Calculations with PBE0@PBE in GPAW gave the minimum direct gaps listed here. The table holds 10 crystals of space group Cm that contain sulfur. These calculations start from structures relaxed with PBEsol. Unlike the other columns, the mean atomic mass is not computed. The formula gives it.

| crystal | mean atomic mass (u) | minimum direct gap (eV) |
|---|---|---|
| Mg6TeSe2S3 | 44.0 | 3.631 |
| Zn4SeS3 | 54.6 | 3.745 |
| Zn2SeS | 60.4 | 3.540 |
| CdZnS2 | 60.5 | 3.305 |
| Zn4Se3S | 66.3 | 3.263 |
| Ge2TeS | 76.2 | 1.234 |
| Mg3Hg3Se2S4 | 80.1 | 2.111 |
| Mg3Pb3Se2S4 | 81.7 | 2.398 |
| Cd2SeS | 84.0 | 2.393 |
| Zn5HgTe5S | 99.8 | 2.062 |

The largest minimum direct gap in the table belongs to Zn4SeS3. The smallest belongs to Ge2TeS. Sort the crystals by minimum direct gap. The mean atomic mass then mostly falls along the list. So a larger minimum direct gap tends to go with a lower mean atomic mass. The tendency does not hold for Cd2SeS and Ge2TeS. The minimum direct gap is 2.393 eV for Cd2SeS and 1.234 eV for Ge2TeS. The mean atomic mass is 84.0 u for Cd2SeS and 76.2 u for Ge2TeS, so higher for Cd2SeS.